**The minimum direct gap and effective electron mass of crystals of four elements from calculation**

We start with 7 crystals of four elements. Their minimum direct gap and effective electron mass were calculated with mTASK in VASP 6.6.1, and the table shows the results. The structures themselves come from an earlier relaxation with r2SCAN, not from the method used for the properties.

<table>
<tr><th>crystal</th><th>structure</th><th>minimum direct gap (eV)</th><th>electron mass (mₑ)</th></tr>
<tr><td>TiSi2GeO8</td><td>Pm</td><td>2.4</td><td>1.21</td></tr>
<tr><td>ZrSi2GeO8</td><td>Pm</td><td>2.9</td><td>0.82</td></tr>
<tr><td>HfSi2GeO8</td><td>Pm</td><td>3.5</td><td>0.70</td></tr>
<tr><td>Al6SbAs4P</td><td>P3m1</td><td>2.1</td><td>0.37</td></tr>
<tr><td>Al3SbAsP</td><td>P3m1</td><td>2.3</td><td>0.32</td></tr>
<tr><td>CaMg2SbN</td><td>P4/mmm</td><td>1.2</td><td>0.17</td></tr>
<tr><td>AlGa2As2P</td><td>P3m1</td><td>2.2</td><td>0.12</td></tr>
</table>

Crystals with a larger effective electron mass tend to have a larger minimum direct gap as well, although the trend is not strict. One exception is worth pointing out: TiSi2GeO8 has a larger effective electron mass than HfSi2GeO8 (1.21 mₑ against 0.70 mₑ), but its minimum direct gap is smaller, 2.4 eV compared with 3.5 eV.